Crystals of three elements: density, shear modulus, bulk modulus and volume per atom

UPET 0.3.1 was used with PET-OMat-S to calculate density, shear modulus, bulk modulus and volume per atom. The calculations cover 9 crystals of three elements. The table below gives the results.

| crystal | structure | density (g/cm³) | shear modulus (GPa) | bulk modulus (GPa) | volume per atom (Å³) |
|---|---|---|---|---|---|
| HfWO4 | P4/mmm | 10.9 | 133.43 | 250.11 | 10.837 |
| VSi3C4 | P3m1 | 3.5 | 117.20 | 199.94 | 10.784 |
| Si3Pb2C5 | Cm | 7.0 | 113.92 | 148.83 | 13.324 |
| Nb3P2C | R32 | 6.6 | 99.58 | 198.64 | 14.812 |
| CoNi2Pd | P2/m | 9.7 | 86.07 | 174.64 | 12.070 |
| PtIr3Ge4 | Pm | 13.6 | 68.61 | 163.69 | 16.203 |
| Ni7CuC2 | P4/mmm | 7.9 | 64.75 | 199.58 | 10.424 |
| SrAl3Ga | Cmmm | 3.6 | 24.39 | 52.93 | 21.913 |
| Al9CuAg2 | P4/mmm | 4.4 | 7.03 | 77.97 | 16.282 |

The volume per atom and the bulk modulus mostly move in opposite directions. Where the volume per atom is larger, the bulk modulus is usually lower. Compare HfWO4 with Ni7CuC2. The volume per atom is 10.837 Å³ for HfWO4 and 10.424 Å³ for Ni7CuC2, so it is larger for HfWO4. The bulk modulus is 250.11 GPa for HfWO4 and 199.58 GPa for Ni7CuC2, which is higher for HfWO4.